## Table of outward shift of the neighbours, defect formation energy and maximum shift of a host atom for point defects in crystals that contain sulfur

Here you'll find 10 point defects in crystals that contain sulfur. For each, the outward shift of the neighbours, defect formation energy and maximum shift of a host atom were calculated with SevenNet-0 in SevenNet 0.13.0.

```
crystal     crystal structure                                                            defect  mean outward shift of neighbours (Å)  defect formation energy (eV)  max. shift of a host atom (Å)
In4TeSeS2                   –  In vacancy (next to 1 In, 1 S and 2 Te), sheet, cell of 31 atoms                                  -0.6                           1.3                            1.1
InAgS2                  I-42d                                      In vacancy, cell of 31 atoms                                  -0.2                           3.9                            0.4
Cd3TeSeS                 P3m1               Cd vacancy (next to 1 S and 3 Te), cell of 23 atoms                                  -0.3                           1.9                            0.4
MgZn3Hg2S6                 Cm                         S vacancy (site 5 of 6), cell of 23 atoms                                  -0.1                           1.7                            0.7
Y4Te4SeS                 Imm2                 Se-on-Te antisite (5-fold site), cell of 30 atoms                                  -0.1                          -0.4                            0.3
PbS                 rock salt                                       S vacancy, cell of 31 atoms                                   0.1                           1.5                            0.1
CuAgAs2S2              Pmn2_1                               Cu-on-Ag antisite, cell of 24 atoms                                  -0.2                          -0.3                            0.2
In2Ni3S2                 R-3m                        In vacancy (8-fold site), cell of 27 atoms                                   0.1                           1.2                            0.1
ZnHgSeS                   R3m                                      Se vacancy, cell of 27 atoms                                  -0.4                           2.0                            2.4
Lu3ScS4                 Pm-3m                        S vacancy (next to 6 Lu), cell of 31 atoms                                  -0.1                           4.0                            0.1
```

- The mean outward shift of the neighbours is -0.3 Å across the 4 crystals that contain selenium, compared with -0.1 Å across the others.
- There is a general tendency here: the maximum shift of a host atom is mostly smaller where the outward shift of the neighbours is larger.
- The S vacancy in MgZn3Hg2S6 and the Cu-on-Ag antisite in CuAgAs2S2 go against the trend. With -0.1 Å against -0.2 Å, the S vacancy in MgZn3Hg2S6 has the larger outward shift of the neighbours, yet its maximum shift of a host atom of 0.7 Å is larger than the 0.2 Å of the Cu-on-Ag antisite in CuAgAs2S2.